Tabulated minimum direct gap, effective hole mass and effective electron mass of crystals that contain indium

Calculations with LDA, carried out in GPAW, provide the minimum direct gap, effective hole mass and effective electron mass of the 11 crystals that contain indium listed below. The crystal structures used here had previously been relaxed with r2SCAN. It should be kept in mind that the mean atomic mass follows from the composition and was not calculated.

| crystal | structure | minimum direct gap (eV) | mean atomic mass (u) | hole mass (mₑ) | electron mass (mₑ) |
|---|---|---|---|---|---|
| ScInBi2O6 | R3 | 3.2 | 67.37 | 3.46 | 0.758 |
| K3InF6 | Fm-3m | 5.2 | 34.61 | 2.04 | 0.566 |
| Sc2GaInO6 | R3 | 3.2 | 37.04 | 1.96 | 0.431 |
| Al3InO6 | R3 | 3.7 | 29.18 | 2.17 | 0.375 |
| LiInS2 | I-42d | 2.0 | 46.47 | 0.55 | 0.276 |
| GaInTeSe | Ima2 | 0.5 | 97.78 | 0.30 | 0.210 |
| LiInSe2 | I-42d | 1.5 | 69.93 | 0.41 | 0.195 |
| AlInCdTe4 | I-4 | 1.2 | 109.23 | 0.25 | 0.120 |
| In2CdSe4 | P-42m | 0.8 | 93.99 | 0.72 | 0.105 |
| AlIn3AsP3 | P3m1 | 0.4 | 67.41 | 0.12 | 0.049 |
| AlIn2As2P | I-4m2 | 0.4 | 72.91 | 0.08 | 0.036 |

- The data indicate that minimum direct gap and effective electron mass tend to increase together. A larger minimum direct gap is mostly accompanied by a larger effective electron mass.
- This does not hold for AlInCdTe4 and GaInTeSe. The minimum direct gap is 1.2 eV for AlInCdTe4 and 0.5 eV for GaInTeSe, whereas the effective electron mass is 0.120 mₑ for AlInCdTe4 and 0.210 mₑ for GaInTeSe, so that the effective electron mass of AlInCdTe4 is smaller.
- For the 3 crystals in the table that contain oxygen, the mean effective electron mass amounts to 0.521 mₑ. The remaining crystals average 0.195 mₑ.
- The effective electron mass ranges from 0.036 mₑ for AlIn2As2P to 0.758 mₑ for ScInBi2O6.